The values of band gap, electron affinity and ionisation energy below were calculated, not measured. They cover 6 sheets that contain tellurium and were obtained with rev-vdW-DF2 in VASP. These calculations start from structures already relaxed with PBEsol.

```
crystal	band gap (eV)	electron affinity (eV)	ionisation energy (eV)
Sb2As2Te5S	0.4	4.38	4.8
WMoTe4	1.2	3.82	5.0
GeSb2Te2Se2	0.2	4.82	5.0
WMoTe2Se2	1.3	3.79	5.1
Bi2Sb2Te5S	0.6	4.57	5.2
ZnTe	0.8	4.41	5.2
```

Sorting by the band gap roughly sorts the crystals by the electron affinity in reverse. One exception involves Bi2Sb2Te5S and Sb2As2Te5S. Of the two, Bi2Sb2Te5S has the larger band gap, 0.6 eV to 0.4 eV. Its electron affinity, at 4.57 eV, is larger than the 4.38 eV of Sb2As2Te5S.

For the electron affinity, WMoTe2Se2 marks the low end of the table and GeSb2Te2Se2 the high end. For the 3 crystals that contain antimony, the mean electron affinity is 4.59 eV. For the rest it is 4.01 eV.